## Results for crystals of space group P4/mmm: basal-plane Drude plasma energy and product of resistivity and mean free path

Below are basal-plane Drude plasma energy and product of resistivity and mean free path for 6 crystals of space group P4/mmm. These are calculated values, obtained with RPBE in VASP 6.6.1. The atomic mass column is taken from the formula. It was not calculated.

\begin{tabular}{lrrr}
\hline
crystal & basal-plane Drude plasma energy (eV) & mean atomic mass (u) & resistivity × mean free path (×10⁻¹⁶ Ω m²) \\
\hline
ZrHfC2 & 3.1 & 73.43 & 31.82 \\
HfTiC2 & 3.5 & 62.59 & 25.71 \\
Al2RhIr & 4.5 & 87.27 & 19.54 \\
TiAl & 4.9 & 37.42 & 9.11 \\
HfNbC2 & 5.7 & 73.85 & 10.28 \\
AuPt & 6.8 & 196.03 & 8.35 \\
\hline
\end{tabular}

The largest product of resistivity and mean free path is found for ZrHfC2, with 31.82 ×10⁻¹⁶ Ω m². The smallest is found for AuPt, with 8.35 ×10⁻¹⁶ Ω m². In most cases, the crystal with the larger product of resistivity and mean free path has the lower basal-plane Drude plasma energy.

The tendency does not hold for HfNbC2 and TiAl. Here HfNbC2 has the larger product of resistivity and mean free path, 10.28 ×10⁻¹⁶ Ω m² against 9.11 ×10⁻¹⁶ Ω m², but a higher basal-plane Drude plasma energy, 5.7 eV against 4.9 eV. The mean product of resistivity and mean free path is 22.60 ×10⁻¹⁶ Ω m² for crystals that contain carbon, of which there are 3. For the rest it is 12.33 ×10⁻¹⁶ Ω m².